Crystals that contain arsenic: mean nearest-neighbour distance, effective hole mass and effective electron mass

The following table gives calculated mean nearest-neighbour distance, effective hole mass and effective electron mass for 9 crystals that contain arsenic. The calculations used PBEsol and were carried out with VASP. The mean atomic mass is not a calculated result. It follows directly from the chemical formula.

| crystal | structure | mean nearest-neighbour distance (Å) | hole mass (mₑ) | mean atomic mass (u) | electron mass (mₑ) |
|---|---|---|---|---|---|
| Na3AsSe3 | R3c | 2.644 | 1.072 | 54 | 0.91 |
| Al5Sb4As | Cm | 2.603 | 0.189 | 70 | 0.31 |
| Ca4AsPO | P4/mmm | 2.529 | 0.351 | 40 | 0.27 |
| K10Au2As3P | P3m1 | 2.960 | 2.465 | 65 | 0.25 |
| Ga3Sb2As5 | Imm2 | 2.486 | 0.262 | 83 | 0.16 |
| K5SnAs3 | P2_1/c | 3.019 | 0.373 | 60 | 0.13 |
| Al5GaAs6 | P3m1 | 2.458 | 0.232 | 55 | 0.11 |
| GaAlAs2 | P-4m2 | 2.456 | 0.156 | 62 | 0.07 |
| AlGa5As6 | Pmm2 | 2.452 | 0.096 | 69 | 0.04 |

The effective hole mass and the mean nearest-neighbour distance broadly increase together: where the effective hole mass is larger, the mean nearest-neighbour distance is usually larger. One case that departs from this is Ga3Sb2As5, whose effective hole mass of 0.262 mₑ exceeds the 0.189 mₑ of Al5Sb4As, while its mean nearest-neighbour distance of 2.486 Å is smaller than the 2.603 Å of Al5Sb4As. Values of the mean nearest-neighbour distance lie between 2.452 Å, for AlGa5As6, and 3.019 Å, for K5SnAs3.